This table gives calculated values of the formation energy, volume per atom and density for 10 crystals that contain strontium, obtained with PBEsol in VASP.

```
crystal        structure  formation energy (eV/atom)  volume per atom (Å³)  density (g/cm³)
SrZn2               Cmmm                       -0.20                24.103              5.0
SrAg2SnS4           C2/m                       -0.67                20.530              5.6
Ba2SrAl3Ge3H3         R3                       -0.56                20.043              4.6
Ba3Sr3Co2N6          P-6                       -0.56                20.036              5.2
SrScSi4            I-4m2                       -0.38                19.611              3.5
SrNi2BiP            I4mm                       -0.55                19.587              7.5
SrPd2GeAs           I4mm                       -0.78                19.367              7.7
Sr3TiO5           I4/mcm                       -3.04                14.881              4.8
SrCoAsO2          P4/mmm                       -0.74                14.517              5.8
SrNbO3              Cmcm                       -2.85                12.553              6.0
```

SrZn2 has the highest formation energy in the table (-0.20 eV/atom). The lowest formation energy is found for Sr3TiO5 (-3.04 eV/atom). As a rule, a larger volume per atom goes with a higher formation energy, though not in every case. The tendency does not hold for SrAg2SnS4 and SrScSi4. The volume per atom of SrAg2SnS4, 20.530 Å³, is larger than that of SrScSi4, 19.611 Å³, but its formation energy, -0.67 eV/atom, is lower than the -0.38 eV/atom of SrScSi4. The 3 crystals that contain oxygen have a mean formation energy of -2.21 eV/atom. For the others the mean is -0.53 eV/atom.